# Calculated band gap, lattice parameter b and lattice parameter c of crystals of space group P2_1 that contain nitrogen

The following table reports calculated band gap, lattice parameter b and lattice parameter c for 7 crystals of space group P2_1 that contain nitrogen. The calculations were made with PBEsol, and Quantum ESPRESSO 7.5 was used throughout.

| crystal | band gap (eV) | b (Å) | c (Å) |
|---|---|---|---|
| HfNbNO3 | 2.55 | 5.08 | 5.2624 |
| AlInBN3 | 2.34 | 4.84 | 5.3207 |
| SiGeN2O | 3.81 | 4.99 | 5.3886 |
| YAlInN3 | 2.02 | 5.33 | 6.0570 |
| Mg2SiGeN4 | 3.43 | 5.08 | 6.5540 |
| Mg2SiSnN4 | 2.28 | 5.14 | 6.7230 |
| Ga4AsPN2 | 0.00 | 5.75 | 7.0181 |

- The band gap ranges from 0.00 eV for Ga4AsPN2 to 3.81 eV for SiGeN2O.
- In general, a larger band gap is accompanied by a smaller lattice parameter b, though the relation is not strict.
- Compare Mg2SiGeN4 and AlInBN3: the band gap is larger for Mg2SiGeN4 (3.43 eV against 2.34 eV), whereas the lattice parameter b of Mg2SiGeN4 is larger (5.08 Å against 4.84 Å). This does not follow the tendency.
- The 3 crystals that contain silicon have a mean band gap of 3.17 eV, while the remaining crystals have a mean of 1.73 eV.